Formation energy, mean nearest-neighbour distance and density of crystals of space group Imm2 that contain tin

For 15 crystals of space group Imm2 that contain tin, the formation energy, mean nearest-neighbour distance and density were calculated with PET-OMat-S, using UPET 0.3.1. The results are given in the following table. The column for the mean atomic mass was determined by the formula of each compound, not by the calculations.

```
crystal     formation energy (eV/atom)  mean nearest-neighbour distance (Å)  density (g/cm³)  mean atomic mass (u)
Cs2SnI4Br2                     -1.1703                                3.103              4.2                116.88
SnPb2TeSe2                     -0.4591                                3.067              7.3                136.44
ZnHgSnTe3                      -0.1980                                2.836              5.7                127.91
Ge2Sn3Pb                        0.1044                                2.746              5.9                118.10
CaZrSi2Sn2                     -0.1551                                2.742              4.9                 70.82
GeSn                            0.0454                                2.607              5.3                 95.67
Ge2Sn                           0.0336                                2.566              5.2                 87.99
SiGe2Sn3                        0.0568                                2.551              5.0                 88.25
Ge5Sn                           0.0237                                2.526              5.1                 80.31
Si2Ge3Sn                        0.0510                                2.481              4.4                 65.46
Si2Ge7Sn                        0.0416                                2.473              4.7                 68.33
Si5Ge10Sn                       0.0447                                2.445              4.4                 61.59
Si4Ge5Sn                        0.0480                                2.442              4.2                 59.42
Si9Sn                           0.0531                                2.383              2.8                 37.15
Si3Sn2C                         0.4430                                2.232              4.4                 55.61
```

The density ranged from 2.8 g/cm³ for Si9Sn to 7.3 g/cm³ for SnPb2TeSe2. A tendency was apparent for the mean atomic mass to be higher in crystals whose density was higher.

An exception to this tendency was CaZrSi2Sn2: its density was higher than that of Cs2SnI4Br2 (4.9 g/cm³ against 4.2 g/cm³), yet its mean atomic mass was lower (70.82 u against 116.88 u). The density difference between Cs2SnI4Br2 and CaZrSi2Sn2 arose from the space per atom: the atoms of Cs2SnI4Br2 occupied 46.4 Å³ and those of CaZrSi2Sn2 23.8 Å³, which more than offset the greater mean atomic mass of Cs2SnI4Br2. A mean density of 4.4 g/cm³ was found for the 8 crystals that contain silicon, and one of 5.5 g/cm³ for the rest.